The table below covers 8 crystals of space group Pmm2. The band gaps in it were calculated with LDA, using VASP. The structures weren't relaxed again. They had been relaxed with PBE before. Keep in mind that the mean atomic mass comes from the formula, not from the calculations.

| crystal | mean atomic mass (u) | band gap (eV) |
|---|---|---|
| LiTi2AlO6 | 23 | 2.92 |
| Ca2ZrTiO6 | 32 | 2.87 |
| Sr2ZrTiO6 | 41 | 2.41 |
| Ba2ZrTiO6 | 51 | 2.21 |
| ZrHf2NbO8 | 56 | 0.00 |
| MnCoNiPd | 70 | 0.00 |
| TaNbC2 | 74 | 0.00 |
| TaWCN | 98 | 0.00 |

If we go down the group in the series Ca2ZrTiO6 2.87 eV, Sr2ZrTiO6 2.41 eV, Ba2ZrTiO6 2.21 eV, the band gap keeps falling. If you sort by mean atomic mass, the band gap mostly goes down, so a higher mean atomic mass tends to come with a smaller band gap. Averaged over the 4 crystals that contain titanium, the band gap is 2.60 eV, while the others come to 0.00 eV.